Computed distance to the site's neighbours, change in volume per atom and substitution energy for point defects in crystals that contain aluminium

For 10 point defects in crystals that contain aluminium, we calculated the distance to the site's neighbours, change in volume per atom and substitution energy. The calculations used MACE-MPA-0 and were carried out in MACE 0.3.16.

| crystal | crystal structure | defect | mean distance to neighbours (Å) | change in volume (%) | substitution energy (eV) |
|---|---|---|---|---|---|
| Al2O3 | R-3c | Lu-doped, cell of 40 atoms | 2.137 | 3.30 | -0.220 |
| Al2Ga3As5 | Imm2 | Zn-doped, cell of 30 atoms | 2.476 | 0.60 | 0.438 |
| Al2InAsP2 | P3m1 | S-doped, cell of 24 atoms | 2.503 | 0.08 | -0.171 |
| AlAs | NiAs type | Si-doped, cell of 36 atoms | 2.607 | -0.20 | 0.931 |
| AlIn4Sb5 | Cm | Si-doped, cell of 30 atoms | 2.641 | -1.50 | 1.022 |
| Al2SbAs | P-4m2 | Te-doped, cell of 32 atoms | 2.754 | 1.28 | 0.197 |
| Al | I4/mmm | Be-doped, cell of 36 atoms | 2.792 | -1.22 | 0.729 |
| Al3Ru2 | I4/mmm | Ga-doped, cell of 25 atoms | 2.814 | 0.09 | 0.720 |
| Al2Ga3InSb6 | P31m | Cd-doped, cell of 36 atoms | 2.837 | 1.08 | 0.347 |
| AlAg6Bi | Pmm2 | Si-doped, cell of 32 atoms | 2.954 | 0.00 | 0.952 |

At the top of the change in volume per atom scale sits Lu-doped Al2O3, with 3.30 %. At the bottom sits Si-doped AlIn4Sb5, with -1.50 %. The substitution energy and the change in volume per atom mostly pull in opposite directions. A higher substitution energy usually comes with a smaller change in volume per atom. Zn-doped Al2Ga3As5 and S-doped Al2InAsP2 break the pattern. The substitution energy of Zn-doped Al2Ga3As5, 0.438 eV, is higher than the -0.171 eV of S-doped Al2InAsP2. Even so, its change in volume per atom is larger: 0.60 % against 0.08 %. The tendency also breaks down for Si-doped AlAg6Bi and Be-doped Al. With 0.952 eV, Si-doped AlAg6Bi has a higher substitution energy than Be-doped Al, which has 0.729 eV. Even so, the change in volume per atom of Si-doped AlAg6Bi is larger, at 0.00 % versus -1.22 %.